# Computed ionisation energy, mean nearest-neighbour distance and minimum direct gap for films that contain indium

The table lists the ionisation energy, mean nearest-neighbour distance and minimum direct gap of 12 films that contain indium, calculated with PBEsol in VASP.

```
crystal           crystal structure                    film  ionisation energy (eV)  mean nearest-neighbour distance (Å)  minimum direct gap (eV)
Ga2InN3(10-10)                    –  8 Å, In at the surface                     4.8                                 1.94                    0.289
InN(110)                zinc blende                  14.1 Å                     5.3                                 2.13                    0.313
In2TeC(11-20)                   R3m                   5.9 Å                     4.7                                 2.33                    0.410
In2AsN(11-20)                   R3m                   5.8 Å                     4.8                                 2.24                    0.632
SrAl2InSb(11-20)               P3m1                   4.5 Å                     4.0                                 2.82                    0.727
GaInN2(010)                      Cm                  15.1 Å                     5.5                                 1.97                    0.777
InAlN2(11-20)                  P3m1                   8.3 Å                     5.4                                 1.92                    1.013
InTlSe2(101)                 I4/mcm                  10.4 Å                     4.8                                 2.70                    1.282
Al2GaInN4(11-20)               P3m1                   8.1 Å                     5.5                                 1.89                    1.299
Ga3In2P5(11-20)                 R3m                   4.0 Å                     5.5                                 2.35                    1.925
Al3GaInP5(11-20)                R3m                   3.9 Å                     5.8                                 2.31                    2.121
In2SiSnO7(010)                   Cm                   8.9 Å                     7.0                                 1.84                    2.138
```

At the top of the range in minimum direct gap stood In2SiSnO7(010) with 2.138 eV, and at the bottom Ga2InN3(10-10) with 0.289 eV. A larger minimum direct gap tended to go with a higher ionisation energy. This did not hold for SrAl2InSb(11-20) and Ga2InN3(10-10). SrAl2InSb(11-20) had a larger minimum direct gap (0.727 eV, against 0.289 eV for Ga2InN3(10-10)), and yet its ionisation energy was lower: 4.0 eV against 4.8 eV. For the crystals that contain nitrogen, 6 in all, the mean minimum direct gap came to 0.720 eV. The others averaged 1.434 eV.